For each of 8 films with (0001) faces, the table gives the surface energy and mean nearest-neighbour distance as calculated with MACE-MPA-0+D3(BJ) in MACE 0.3.16.

| crystal | crystal structure | film | surface energy (J/m²) | mean nearest-neighbour distance (Å) |
|---|---|---|---|---|
| YbMg2Sb2(0001) | P-3m1 | 14.8 Å | 0.82 | 2.862 |
| La2O3(0001) | P-3m1 | 6.0 Å | 0.94 | 2.419 |
| Lu2O3(0001) | P-3m1 | 11.4 Å | 1.05 | 2.209 |
| NaMo3Se3(0001) | P6_3/m | 6.7 Å | 1.23 | 2.641 |
| Ga2O3(0001) | R-3c | 9.0 Å | 1.36 | 1.886 |
| Sc2O3(0001) | R-3c | 9.4 Å | 1.73 | 2.030 |
| Al2O3(0001) | R-3c | 10.8 Å | 2.04 | 1.806 |
| Si3N4(0001) | P6_3/m | 7.3 Å | 3.14 | 1.683 |

As a tendency, a higher surface energy goes with a smaller mean nearest-neighbour distance. For NaMo3Se3(0001) and La2O3(0001) the order is different: NaMo3Se3(0001) has the higher surface energy (1.23 J/m² versus 0.94 J/m²), while its mean nearest-neighbour distance (2.641 Å) is larger than that of La2O3(0001) (2.419 Å). YbMg2Sb2(0001) has the largest mean nearest-neighbour distance (2.862 Å), while Si3N4(0001) has the smallest mean nearest-neighbour distance (1.683 Å).